For 6 crystals that contain ytterbium, the table gives densities. Everything in it was computed with PBE in the unnamed plane-wave code. The mean atomic mass isn't a calculated result. It follows directly from the formula.

```
crystal	density (g/cm³)	mean atomic mass (u)
YbWSnO6 (P4mm)	7.621	63.5
YbS (rock salt)	7.837	102.6
YbTe (rock salt)	7.987	150.3
YbSe (rock salt)	8.334	126.0
Yb2SO (P4/mmm)	9.041	98.5
YbO (rock salt)	11.235	94.5
```

There's no clear trend linking the mean atomic mass to the density among these crystals.